### Table of lattice parameter a and Fermi velocity: crystals with the fluorite structure

Listed below are 10 crystals with the fluorite structure together with their lattice parameter a and Fermi velocity. The values come from r2SCAN calculations performed in VASP 6.6.1. The mean atomic mass column follows from the formula of each crystal and is included for reference.

```
crystal  a (Å)  mean atomic mass (u)  mean Fermi velocity (×10⁵ m/s)
AuBi2     7.03                 205.0                            13.2
SiPb2     7.07                 147.5                             7.8
PtO2      5.01                  75.7                             5.0
IrO2      4.93                  74.7                             4.7
HfSe2     6.53                 112.1                             4.7
CdH2      5.06                  38.1                             4.3
SbO2      5.23                  51.3                             3.9
TaAl2     6.23                  78.3                             3.8
TbH2      5.26                  53.6                             3.6
LaI2      7.84                 130.9                             1.4
```

Taken as a whole, the entries with a larger lattice parameter a also show a higher mean atomic mass in most cases. CdH2 and IrO2 run counter to this tendency. CdH2 has the larger lattice parameter a of the two, 5.06 Å against 4.93 Å, but a lower mean atomic mass, 38.1 u against 74.7 u. Of the crystals in the table, 3 contain oxygen. Their mean lattice parameter a is 5.06 Å, while that of the rest is 6.43 Å. The lattice parameter a is largest for LaI2 and smallest for IrO2, with values of 7.84 Å and 4.93 Å respectively.